This report covers 14 films with (001) faces that contain tin. Their mean nearest-neighbour distance and surface energy were obtained from PET-OMat-S calculations carried out with UPET.

```
crystal,crystal structure,film,mean nearest-neighbour distance (Å),surface energy (J/m²)
SnTe(001),rock salt,15.7 Å,3.079,0.150
Sn(001),I4_1/amd,6.3 Å,2.990,0.263
SnPb(001),Pmma,13.4 Å,2.942,0.494
AuSn4(001),Ccce,6.5 Å,2.743,0.391
NiAuSn(001),I4/mmm,12.5 Å,2.686,0.555
BaAg2SnSe4(001),I222,4.3 Å,2.644,0.217
Ni2AuSn(001),Cmcm,6.5 Å,2.623,1.035
Ni3Sn2Bi2(001),C2/m,15.6 Å,2.617,0.538
Cu3Sn(001),Pmmn,9.6 Å,2.597,0.765
Ni3Sn4(001),C2/m,10.0 Å,2.568,0.841
Ni3Ag2Sn2(001),C2/m,10.2 Å,2.535,1.008
SnS2(001),Fd-3m,5.2 Å,2.495,0.276
SnO2(001),rutile,6.4 Å,2.010,1.633
Si2SnO6(001),C2/c,10.2 Å,1.695,1.567
```

In the mean nearest-neighbour distance column the two ends are SnTe(001) and Si2SnO6(001): SnTe(001) has the largest mean nearest-neighbour distance with 3.079 Å, and Si2SnO6(001) the smallest mean nearest-neighbour distance with 1.695 Å. If you compare two crystals from the table, the one with the higher surface energy usually has the smaller mean nearest-neighbour distance. Compare Ni2AuSn(001) with SnS2(001). Although Ni2AuSn(001) has a higher surface energy (1.035 J/m² versus 0.276 J/m²), its mean nearest-neighbour distance is larger (2.623 Å versus 2.495 Å).